Table of minimum direct gaps for crystals that contain oxygen

For 9 crystals that contain oxygen, I calculated the minimum direct gaps with PBEsol in VASP, and the results are in the table below. Before these calculations, I relaxed the structures with r2SCAN. Unlike the other columns, the mean atomic mass is simply worked out from the formula.

```
crystal	mean atomic mass (u)	minimum direct gap (eV)
TaAgO3 (Fd-3m)	67.36	1.446
Ba4Sn5PbO15 (P4/mmm)	63.60	1.404
HfSnO4 (Cmmm)	60.20	2.305
Ba3Zr2O7 (I4/mmm)	58.87	3.228
BaZrO3 (cubic perovskite)	55.31	3.334
SrZrO3 (P4mm)	45.37	3.584
ZrSi2GeO8 (P3)	29.00	4.698
CaTiO3 (I4/mcm)	27.19	2.262
AlPO4 (C222_1)	20.33	5.642
```

In terms of minimum direct gap, the range runs from 1.404 eV for Ba4Sn5PbO15 up to 5.642 eV for AlPO4. Where the minimum direct gap is larger, the mean atomic mass tends to be lower.

Against this, BaZrO3 has a larger minimum direct gap than CaTiO3 (3.334 eV against 2.262 eV), while its mean atomic mass is higher: 55.31 u against 27.19 u. HfSnO4 and CaTiO3 have nearly the same minimum direct gap (2.305 eV and 2.262 eV), but clearly different values of the mean atomic mass: 60.20 u against 27.19 u.